The following table contains calculated values: the mean nearest-neighbour distance, band gap and ionisation energy of 9 films with (010) faces that contain oxygen, obtained with PBE in the unnamed code.

| crystal | crystal structure | film | mean nearest-neighbour distance (Å) | band gap (eV) | ionisation energy (eV) |
|---|---|---|---|---|---|
| SiGeO4(010) | P2_1/c | 10.9 Å | 1.78 | 2.8 | 8.3 |
| ScAl2InO6(010) | P2_1/c | 7.7 Å | 1.82 | 1.6 | 5.9 |
| TaNbO5(010) | P2_1/m | 5.8 Å | 1.87 | 2.4 | 6.2 |
| HfTiO4(010) | P2/c | 11.2 Å | 1.89 | 3.2 | 7.7 |
| Ta2O5(010) | Pmmn | 19.7 Å | 1.92 | 1.2 | 5.6 |
| Cd2SiO4(010) | Pbam | 14.6 Å | 1.94 | 0.6 | 5.2 |
| Li2PdO2(010) | Immm | 5.7 Å | 1.94 | 1.1 | 4.2 |
| LiLa2RuO6(010) | P2_1/c | 11.6 Å | 2.03 | 0.5 | 5.0 |
| Mg2ZnO3(010) | Immm | 8.6 Å | 2.12 | 2.4 | 5.0 |

The mean nearest-neighbour distance is largest for Mg2ZnO3(010), at 2.12 Å, and smallest for SiGeO4(010), at 1.78 Å. In general, a higher ionisation energy goes together with a smaller mean nearest-neighbour distance. HfTiO4(010) and ScAl2InO6(010) form an exception: with ionisation energy values of 7.7 eV and 5.9 eV, the mean nearest-neighbour distance of HfTiO4(010) (1.89 Å) is larger than that of ScAl2InO6(010) (1.82 Å).